Computed band gap and transverse speed of sound for crystals that contain silver

For 8 crystals that contain silver I calculated band gap and transverse speed of sound with PBEsol. The runs were done in VASP, and the results are in the table.

| crystal | band gap (eV) | transverse speed of sound (km/s) |
|---|---|---|
| LaGa2Ag3O6 (C2/m) | 1.1 | 2.3 |
| Ag3Pd (Cu3Au type) | 0.0 | 1.9 |
| ScAg2BiS4 (P2/m) | 0.6 | 1.7 |
| BaAgSb (P6_3/mmc) | 0.0 | 2.1 |
| Ag3PSe4 (Pmn2_1) | 0.3 | 1.4 |
| MnAg3 (Cu3Au type) | 0.0 | 1.8 |
| Al2NiAgRu (I4mm) | 0.0 | 3.2 |
| KAgO2 (P2_1/c) | 0.5 | 2.4 |

Sorted by band gap, the transverse speed of sound values are scattered without a clear pattern.